This table gives the maximum zone-centre phonon frequency without LO shift, density, lattice parameter c and minimum optical phonon frequency of 9 crystals with the rutile structure, as obtained from SevenNet-0 calculations carried out in SevenNet.

```
crystal	max. phonon at Γ, no LO shift (cm⁻¹)	density (g/cm³)	c (Å)	min. optical phonon at Γ (cm⁻¹)
ZnF2	475.7	4.68	3.1868	65.6
NiF2	457.5	4.66	3.0887	71.2
PdF2	310.5	5.60	3.4834	42.1
TiO2	743.1	4.13	2.9701	-85.5
SiO2	964.0	4.14	2.6945	251.4
RuO2	627.3	6.82	3.1357	137.9
TaO2	605.6	9.84	2.8822	56.8
MnF2	404.2	3.73	3.3517	72.0
GeO2	775.8	5.94	2.9089	158.7
```

We find no clear connection between the density and the lattice parameter c for these crystals. Among the crystals in the table, TaO2 has the highest density (9.84 g/cm³) and MnF2 has the lowest density (3.73 g/cm³).

In the table above, negative phonon frequencies are used to denote imaginary frequencies. An imaginary frequency means that the structure is not stable in this form.